## A comparison of net spin moment per atom and density of states near the Fermi level among films that contain germanium

Here we give the net spin moment per atom and density of states near the Fermi level for 9 films that contain germanium. These are calculated values, obtained with r2SCAN in the unnamed plane-wave code. Before these calculations, all structures were relaxed with a different method, PBEsol.

| crystal | crystal structure | film | net moment per atom (μB) | DOS within 0.2 eV of the Fermi level (states/eV per atom) |
|---|---|---|---|---|
| FeGe(001) | P2_13 | 11.5 Å | 0.93 | 0.7 |
| CoRuSiGe(100) | P2_1 | 13.9 Å | 0.17 | 0.4 |
| VCo6Ge6(10-11) | P6/mmm | 3.7 Å | 0.76 | 0.7 |
| TiVGe4(110) | F222 | 8.5 Å | 0.21 | 0.5 |
| Fe3Ge2(11-20) | P-6m2 | 7.9 Å | 1.48 | 0.7 |
| HfMnGe(10-10) | P-62m | 11.3 Å | 0.91 | 0.6 |
| Co5Si3Ge2(100) | C2/m | 17.9 Å | 0.26 | 0.4 |
| Co3Ru3Si3Ge2Pb(100) | – | 14 Å, Pb at the surface | 0.17 | 0.5 |
| Co3PdRu3Si3Ge2(100) | – | 14 Å, Pd at the surface | 0.40 | 0.4 |

Averaged over the 4 crystals that contain silicon, the net spin moment per atom is 0.25 μB. For the remaining crystals the mean is 0.86 μB. Sorting the table by net spin moment per atom shows the density of states near the Fermi level mostly increasing along with it. Co5Si3Ge2(100) goes against the trend when set beside Co3Ru3Si3Ge2Pb(100). Its net spin moment per atom is larger, 0.26 μB against 0.17 μB, while its density of states near the Fermi level is lower, 0.4 states/eV per atom against 0.5 states/eV per atom.